### Table of maximum shift of a host atom, defect formation energy and outward shift of the neighbours for point defects in crystals that contain silicon

The table below lists the maximum shift of a host atom, defect formation energy and outward shift of the neighbours of 12 point defects in crystals that contain silicon, calculated with PBE in the unnamed code.

| crystal | crystal structure | defect | max. shift of a host atom (Å) | defect formation energy (eV) | mean outward shift of neighbours (Å) |
|---|---|---|---|---|---|
| CoNiSi4 | Imma | Co-on-Ni antisite (site 1 of 2), cell of 24 atoms | 0.03 | −0.24 | −0.03 |
| VCoSi | half-Heusler | V-on-Si antisite, cell of 24 atoms | 0.05 | 3.61 | −0.03 |
| W3MoSi8 | C2/m | W vacancy (site 1 of 2), cell of 35 atoms | 0.09 | 2.92 | −0.05 |
| WMoSi4 | P2 | W vacancy (site 1 of 3), cell of 35 atoms | 0.13 | 2.26 | −0.08 |
| Co2NiSi6 | Immm | Si-on-Co antisite, cell of 36 atoms | 0.14 | 3.14 | 0.13 |
| TiSi2 | Fddd | Ti vacancy, +2.4% biaxial strain in the (001) plane, cell of 35 atoms | 0.15 | 2.33 | −0.04 |
| SiGe4SnN8 | P1 | N vacancy (site 2 of 8), cell of 27 atoms | 0.18 | 2.03 | −0.07 |
| CoCuSi4 | R-3m | Cu-on-Si antisite (10-fold site), cell of 24 atoms | 0.22 | 0.44 | −0.02 |
| V2CoNiSi2 | P-4m2 | Co vacancy, cell of 23 atoms | 0.29 | 1.78 | −0.14 |
| SiGe3 | Cm | Si vacancy (site 3 of 3), cell of 35 atoms | 0.30 | 2.58 | −0.20 |
| SiGe4Sn3 | P3m1 | Ge vacancy (site 3 of 4), cell of 31 atoms | 0.61 | 1.39 | −0.31 |
| Si10SnC | Cm | Si vacancy (site 8 of 10), cell of 23 atoms | 0.78 | 2.52 | 0.22 |

The maximum shift of a host atom ranges from 0.03 Å for the Co-on-Ni antisite in CoNiSi4 to 0.78 Å for the Si vacancy in Si10SnC. The maximum shift of a host atom and the outward shift of the neighbours vary here without any evident relation to each other. All defects here carry no charge. Their energies refer to atoms exchanged with the pure elements.